**Crystals of three elements: computed elastic constant C12 and transverse speed of sound**

Calculations with MACE-MPA-0 in MACE were carried out for 12 crystals of three elements, and the resulting elastic constant C12 and transverse speed of sound are collected in the table.

| crystal | C12 (GPa) | transverse speed of sound (km/s) |
|---|---|---|
| AlIn2Sb3 (P3m1) | 30 | 1.925 |
| Cu3BiS4 (P-43m) | 53 | 1.497 |
| La3ScO6 (R3) | 77 | 2.898 |
| LiGa4Fe6 (R-3m) | 92 | 2.668 |
| FeCoNi (P3m1) | 114 | 2.781 |
| Zr3Mo2Si3 (P6_3/mcm) | 135 | 3.447 |
| ZrHfN2 (P-6m2) | 139 | 3.812 |
| Sc3AlO6 (R-3) | 143 | 4.749 |
| Hf2FePt3 (R-3m) | 153 | 2.299 |
| Co2RhRu (R-3m) | 170 | 3.496 |
| NbWMo2 (Heusler) | 191 | 3.213 |
| VMnC2 (P-6m2) | 210 | 3.936 |

On the whole, elastic constant C12 increases along with transverse speed of sound: where the transverse speed of sound is higher, the elastic constant C12 is usually higher too. An exception is found for La3ScO6 and Hf2FePt3: La3ScO6 has the higher transverse speed of sound of the two (2.898 km/s against 2.299 km/s), yet its elastic constant C12 is lower (77 GPa against 153 GPa).

The same is seen when ZrHfN2 is compared with NbWMo2. Although the transverse speed of sound of ZrHfN2 is higher (3.812 km/s vs. 3.213 km/s), the elastic constant C12 of ZrHfN2 is lower, at 139 GPa compared with 191 GPa for NbWMo2. The lowest transverse speed of sound is obtained for Cu3BiS4 (1.497 km/s) and the highest transverse speed of sound for Sc3AlO6 (4.749 km/s).